# Maximum zone-centre phonon frequency without LO shift and minimum optical phonon frequency for a set of crystals that contain niobium

MACE was used to compute the maximum zone-centre phonon frequency without LO shift and minimum optical phonon frequency of 7 crystals that contain niobium with MACE-MPA-0. The table collects the results.

| crystal | structure | max. phonon at Γ, no LO shift (cm⁻¹) | min. optical phonon at Γ (cm⁻¹) |
|---|---|---|---|
| NbWGe4 | C2/m | 230 | 113 |
| Ta3NbSe10 | Cm | 259 | -47 |
| Ta3Nb3Al4 | Amm2 | 439 | 78 |
| TaNbS5 | I4mm | 473 | -91 |
| BaSrNbPbO6 | Pmmm | 668 | -221 |
| Na2NbBiO6 | R3 | 668 | 108 |
| BaNbAl2O6 | R32 | 768 | -287 |

The maximum zone-centre phonon frequency without LO shift ranges from 230 cm⁻¹ for NbWGe4 up to 768 cm⁻¹ for BaNbAl2O6. The minimum optical phonon frequency and the maximum zone-centre phonon frequency without LO shift tend to move in opposite directions. Where the minimum optical phonon frequency is higher, the maximum zone-centre phonon frequency without LO shift is usually lower. Not every crystal fits. Na2NbBiO6 has a higher minimum optical phonon frequency than Ta3NbSe10, 108 cm⁻¹ against -47 cm⁻¹. Yet its maximum zone-centre phonon frequency without LO shift is higher, 668 cm⁻¹ against 259 cm⁻¹. Split the table in two. The 3 crystals that contain oxygen average 701 cm⁻¹ in maximum zone-centre phonon frequency without LO shift, the rest 350 cm⁻¹. A minus sign in this table has a special meaning. It marks an imaginary phonon frequency. Such a frequency tells us the structure cannot stay stable as it is.